We calculated the volume per atom, Debye temperature, Young's modulus and elastic constant C11 of 7 crystals of space group P6_3/mmc that contain boron with r2SCAN+rVV10. The runs were done in the unnamed code. The table shows the results.

```
crystal	volume per atom (Å³)	elastic Debye temperature (K)	Young's modulus (GPa)	C11 (GPa)
CrB2	7.71	1159.18	602.5	631
WB2	9.09	687.35	577.9	622
MoB2	9.09	906.10	568.7	604
TaB2	9.69	713.04	584.1	595
VB2	8.25	1150.20	568.8	586
Pb3BPO3	17.96	226.68	68.2	143
Ba3BPO3	22.04	301.53	77.2	121
```

- Crystals with a higher elastic constant C11 mostly have a higher Young's modulus.
- The tendency does not hold for WB2 and TaB2. The elastic constant C11 of WB2 is higher (622 GPa, against 595 GPa for TaB2). Its Young's modulus is lower (577.9 GPa, against 584.1 GPa).
- Consider CrB2 631 GPa, MoB2 604 GPa, WB2 622 GPa. One element goes down a group from each crystal to the next. The elastic constant C11 does not change in one direction.